Data on crystals that contain tin: volume per atom, minimum direct gap and effective electron mass

The values in this table are calculated volume per atom, minimum direct gap and effective electron mass for 8 crystals that contain tin, obtained with HSE06+D3 as implemented in VASP.

\begin{tabular}{lrrr}
\hline
crystal & volume per atom (Å³) & minimum direct gap (eV) & electron mass (mₑ) \\
\hline
SnH22C16Br6N2F2 (P-1) & 12.61 & 3.363 & 2.33 \\
FeSn2C6N6 (P-3) & 16.59 & 4.980 & 1.71 \\
SnH9C3I (P2\_1/m) & 14.18 & 5.239 & 0.89 \\
SnH9C3Cl (P2\_1/m) & 12.10 & 6.058 & 0.56 \\
SnH9C3Br (P2\_1/m) & 12.80 & 5.724 & 0.55 \\
SnS2 (CdI2 type) & 23.36 & 2.831 & 0.45 \\
SnS2 (P6\_3mc) & 23.38 & 2.537 & 0.41 \\
SnO (Cmce) & 17.93 & 2.527 & 0.31 \\
\hline
\end{tabular}

The largest volume per atom in the table belongs to SnS2 (P6_3mc), at 23.38 Å³, and the smallest to SnH9C3Cl, at 12.10 Å³. A larger minimum direct gap is, as a rule, accompanied by a smaller volume per atom. SnH9C3I departs from this pattern relative to SnH22C16Br6N2F2. Its minimum direct gap is larger, 5.239 eV against 3.363 eV, while its volume per atom is larger, 14.18 Å³ against 12.61 Å³.